The density and volume per atom of 13 crystals of space group P6mm are listed below. They were computed with VASP, using PBE. The mean atomic mass is not a result of the calculations. It follows from the formula.

| crystal | density (g/cm³) | volume per atom (Å³) | mean atomic mass (u) |
|---|---|---|---|
| Ca2Ta3O | 7.2 | 24.63 | 106.50 |
| Mo3Si | 6.3 | 20.85 | 78.98 |
| Ga3Sb | 6.1 | 22.46 | 82.73 |
| Tb3YPb | 6.0 | 42.83 | 154.58 |
| Mg2Cd3Te | 5.4 | 26.14 | 85.57 |
| Ga3InSe2 | 5.4 | 24.62 | 80.32 |
| HfB5C2 | 5.4 | 9.92 | 32.07 |
| Be4Mo | 3.3 | 13.14 | 26.40 |
| Y3Si2F | 3.3 | 28.58 | 56.98 |
| SnH2 | 3.2 | 20.85 | 40.24 |
| ZnBe3Se4 | 2.6 | 32.79 | 51.04 |
| Si7N | 2.0 | 21.83 | 26.33 |
| CaH3 | 1.7 | 10.26 | 10.78 |

- The volume per atom is largest for Tb3YPb, with 42.83 Å³. It is smallest for HfB5C2, with 9.92 Å³.
- Most crystals with a larger volume per atom also have a higher mean atomic mass. The rule is not strict.
- ZnBe3Se4 does not fit the pattern when set beside Ga3Sb. Its volume per atom is larger (32.79 Å³ against 22.46 Å³). Its mean atomic mass is lower (51.04 u against 82.73 u).